### Calculation of lattice parameter a, density and Poisson's ratio for crystals with the rock-salt structure

The lattice parameter a, density and Poisson's ratio of 18 crystals with the rock-salt structure were obtained from LDA calculations performed with Quantum ESPRESSO 7.5 and are collected in the table.

```
crystal  a (Å)  density (g/cm³)  Poisson's ratio
SrTe      6.53              5.1           0.2490
BaSe      6.49              5.2           0.2685
LaTe      6.34              6.9           0.3350
CdTe      5.92              7.7           0.3289
SrS       5.90              3.9           0.2389
CaSe      5.79              4.1           0.2300
SnS       5.69              5.4           0.2703
YSe       5.64              6.2           0.3177
RbF       5.46              4.3           0.3116
YS        5.42              5.1           0.2951
ScAs      5.36              5.2           0.2469
TaP       4.98             11.4           0.3200
InN       4.60              8.8           0.2601
ZrN       4.53              7.5           0.2516
ZnO       4.22              7.2           0.3377
VC        4.09              6.1           0.2217
LiH       3.91              0.9           0.0695
LiF       3.90              2.9           0.2111
```

A tendency is observed for the density to be higher where the Poisson's ratio is higher. Not every pair fits. For RbF the Poisson's ratio is 0.3116 and the density is 4.3 g/cm³. For VC they are 0.2217 and 6.1 g/cm³. The density of RbF is lower, although its Poisson's ratio is higher.